Mean nearest-neighbour distance, Fermi velocity and lattice parameter c of crystals with the hcp structure

The table summarizes the mean nearest-neighbour distance, Fermi velocity and lattice parameter c computed for 11 crystals with the hcp structure, using the RPBE method as implemented in SIESTA.

| crystal | mean nearest-neighbour distance (Å) | mean Fermi velocity (×10⁵ m/s) | c (Å) |
|---|---|---|---|
| K | 4.5197 | 8.5 | 7.585 |
| Nb | 2.8945 | 4.7 | 5.257 |
| Zr | 3.2155 | 3.3 | 5.212 |
| Mg | 3.1944 | 10.0 | 5.180 |
| Ta | 2.9273 | 4.7 | 5.155 |
| Li | 3.0741 | 7.7 | 5.019 |
| Mo | 2.7752 | 5.0 | 4.913 |
| Ti | 2.9127 | 2.7 | 4.709 |
| Pd | 2.8041 | 2.2 | 4.641 |
| Ir | 2.7494 | 5.2 | 4.480 |
| Ru | 2.6758 | 6.5 | 4.320 |

The upper end of the Fermi velocity range is occupied by Mg (10.0 ×10⁵ m/s) and the lower end by Pd (2.2 ×10⁵ m/s). For the crystals considered here, mean nearest-neighbour distance and Fermi velocity vary largely independently of each other. A close match in mean nearest-neighbour distance between Zr (3.2155 Å) and Mg (3.1944 Å) is not reflected in the Fermi velocity, which amounts to 3.3 ×10⁵ m/s and 10.0 ×10⁵ m/s, respectively.